Table of maximum atomic spin moment and gap between filled and empty levels for point defects in crystals that contain oxygen

The table below collects the maximum atomic spin moment and gap between filled and empty levels for 10 point defects in crystals that contain oxygen. Every value comes from a PBEsol0 calculation carried out in the unnamed code. The geometries come from an earlier relaxation with PBEsol and were kept as they were for the present calculations.

```
crystal    crystal structure                                               defect  max. spin moment of an atom (μB)  gap between filled and empty levels (eV)
NaLiNb2O6                 R3                            F-doped, cell of 40 atoms                               0.2                                       1.5
Li5TaO5                 C2/m                            W-doped, cell of 66 atoms                               0.4                                       2.3
ScGa2InO6                 R3                         In vacancy, cell of 39 atoms                               0.6                                       1.6
Al2GaInO6                 Cm                           Pb-doped, cell of 40 atoms                               0.3                                       1.5
Zr3GeO8                I-42m                            V-doped, cell of 24 atoms                               0.9                                       4.0
Zr2HfGeO8                 Pm                           Nb-doped, cell of 24 atoms                               0.4                                       2.1
Hf2TiVO8                  Pm            O vacancy (site 1 of 8), cell of 23 atoms                               0.7                                       1.7
La2O3                   C2/m  16.7% Ba, −4.5% biaxial strain in the (11-20) plane                               0.6                                       2.5
SiGeN2O                 P2_1                           Ga-doped, cell of 30 atoms                               0.3                                       0.9
ScFeO3                   R32           O vacancy (next to 2 Fe), cell of 39 atoms                               3.9                                       2.4
```

As a rule, though not without exceptions, the crystals whose maximum atomic spin moment is larger are also those whose gap between filled and empty levels is larger. Set against W-doped Li5TaO5, the In vacancy in ScGa2InO6 breaks the pattern: with 0.6 μB its maximum atomic spin moment is larger than the 0.4 μB of W-doped Li5TaO5, but with 1.6 eV its gap between filled and empty levels is smaller than the 2.3 eV of W-doped Li5TaO5. The maximum atomic spin moment is largest for the O vacancy in ScFeO3, with 3.9 μB, and smallest for F-doped NaLiNb2O6, with 0.2 μB.